## Minimum direct gap and electron affinity for sheets that contain germanium

Calculations with LDA in VASP provided the minimum direct gap and electron affinity for the 8 sheets that contain germanium in the following table.

```
crystal,form,minimum direct gap (eV),electron affinity (eV)
TaVGeS6,single layer,0.364,5.6
GeBi2Te2S2,single layer,0.418,5.1
Sc2GeTe4,single layer,1.044,4.8
GeBi2Te4,2 layers,0.475,4.5
GeTe,single layer,0.785,3.6
GeS,single layer,1.357,3.5
GeC,"turned 180°, C over Ge",1.935,3.5
MgGe2O3,single layer,2.502,2.5
```

On the whole, the electron affinity runs against the minimum direct gap, with a larger minimum direct gap usually accompanied by a smaller electron affinity. This does not hold for Sc2GeTe4 and GeBi2Te4. The minimum direct gap of Sc2GeTe4 is larger (1.044 eV against 0.475 eV), while its electron affinity is larger (4.8 eV against 4.5 eV). The 4 crystals that contain tellurium have a mean minimum direct gap of 0.680 eV, while the others average 1.539 eV.